Ionisation energy, minimum direct gap and electron affinity of films that contain silicon

This data set holds 14 films that contain silicon with their ionisation energy, minimum direct gap and electron affinity, all calculated with r2SCAN using GPAW 26.7.0.

```
crystal	crystal structure	film	ionisation energy (eV)	minimum direct gap (eV)	electron affinity (eV)
HfSiC2(11-20)	R3m	8.3 Å	3.8	1.09	2.9
CuSi2N3(110)	Cmc2_1	9.5 Å	4.6	2.38	2.2
SiGe(110)	Imm2	6.9 Å, H-capped	4.7	2.22	3.3
TiSi3C4(11-20)	P3m1	6.3 Å	5.0	1.35	3.7
GeSiC2(100)	P-4m2	4.7 Å, H-capped	5.1	3.28	2.0
SiGe2(101)	I4_1/amd	3.9 Å, H-capped	5.1	2.43	2.8
MgSiAs2(110)	I-42d	6.3 Å	5.3	0.61	4.6
Ge2SiN4(010)	P2_1/m	7.6 Å	6.1	1.33	4.7
Si2GeN4(010)	P2_1/m	5.9 Å	6.4	1.98	4.4
Al2Si2O7(001)	C2/c	4.4 Å	6.5	4.54	1.9
SiGeO4(001)	P2_1/c	9.4 Å	7.5	3.36	4.1
HfSiO4(100)	P-42_1m	6.7 Å	8.1	4.04	4.1
SiO2(110)	rutile	14.8 Å	8.2	4.84	3.4
SnSiO4(010)	P2_12_12	4.9 Å	8.4	3.72	4.7
```

Where the ionisation energy was higher, the minimum direct gap was mostly larger too. Not every pair followed it. MgSiAs2(110) had a higher ionisation energy than CuSi2N3(110) (5.3 eV against 4.6 eV), but a minimum direct gap of 0.61 eV, which was smaller than the 2.38 eV of CuSi2N3(110). Si2GeN4(010) and Al2Si2O7(001) had nearly the same ionisation energy (6.4 eV and 6.5 eV) but clearly different minimum direct gaps (1.98 eV and 4.54 eV). Of the crystals in the table, 5 contain oxygen. Their mean minimum direct gap was 4.10 eV, against 1.85 eV for the others. SiO2(110) came out with the largest minimum direct gap (4.84 eV), while MgSiAs2(110) had the smallest (0.61 eV).